### Mean nearest-neighbour distance, effective electron mass and band gap of crystals of three elements

For 9 crystals of three elements, we worked out the mean nearest-neighbour distance, effective electron mass and band gap. The method was PBE+D3, and the program was CP2K 2026.2. The table shows the values.

```
crystal,structure,mean nearest-neighbour distance (Å),electron mass (mₑ),band gap (eV)
Sr4P2O,I4/mmm,2.6929,0.25,1.24
CsCdF3,cubic perovskite,2.4663,0.41,3.24
Ga4AsP3,Amm2,2.3848,0.10,1.13
AlGa2P3,P3m1,2.3707,0.40,1.69
GePbF8,C2/m,1.9075,0.79,1.55
SbPF10,P-1,1.7522,1.47,3.55
In2Si2O7,C2/m,1.7296,0.35,2.64
AlBN2,R3m,1.6469,0.42,3.21
LiNO3,R-3c,1.4464,4.35,3.02
```

Crystals with a larger band gap mostly have a larger effective electron mass as well. This is a trend, not a strict rule. Compare CsCdF3 with GePbF8. The band gap is larger for CsCdF3 (3.24 eV) than for GePbF8 (1.55 eV). But the effective electron mass of CsCdF3 (0.41 mₑ) is smaller than that of GePbF8 (0.79 mₑ). The 4 crystals that contain phosphorus have a mean band gap of 1.90 eV. For the rest, the mean is 2.73 eV. The band gap is largest for SbPF10, at 3.55 eV. It is smallest for Ga4AsP3, at 1.13 eV.